Each row is one of 9 films that contain zinc. The columns hold the surface energy and electron affinity. We calculated them in CP2K 2026.2 with PBEsol.

| crystal | crystal structure | film | surface energy (J/m²) | electron affinity (eV) |
|---|---|---|---|---|
| Mg4ZnO5(100) | C2/m | 8.6 Å | 3.334 | 4.6 |
| ZnSiN2(010) | Pna2_1 | 9.4 Å | 2.152 | 3.7 |
| ZnGeN2(100) | Pna2_1 | 8.1 Å | 1.694 | 4.5 |
| Zn2CdO3(010) | Imm2 | 20.0 Å | 0.993 | 5.7 |
| ScZnAlO4(11-20) | R3m | 4.9 Å | 0.884 | 3.5 |
| NaZnF3(001) | Pnma | 10.8 Å | 0.501 | 3.6 |
| ZnS(11-20) | R3m | 7.6 Å | 0.501 | 3.6 |
| SrZn2Sb2(11-20) | P-3m1 | 9.0 Å | 0.480 | 3.1 |
| MgZn3Se2S2(11-20) | P3m1 | 3.9 Å | 0.350 | 3.3 |

The largest electron affinity belongs to Zn2CdO3(010) (5.7 eV). The smallest electron affinity belongs to SrZn2Sb2(11-20) (3.1 eV). Compare the surface energy with the electron affinity. On the whole, a higher surface energy comes with a larger electron affinity. The tendency does not always hold. For ZnSiN2(010) the surface energy is 2.152 J/m², for Zn2CdO3(010) it is 0.993 J/m². The electron affinity of ZnSiN2(010) is 3.7 eV, which is smaller than the 5.7 eV of Zn2CdO3(010). The 3 crystals that contain oxygen have a mean electron affinity of 4.6 eV. For the others the mean is 3.6 eV.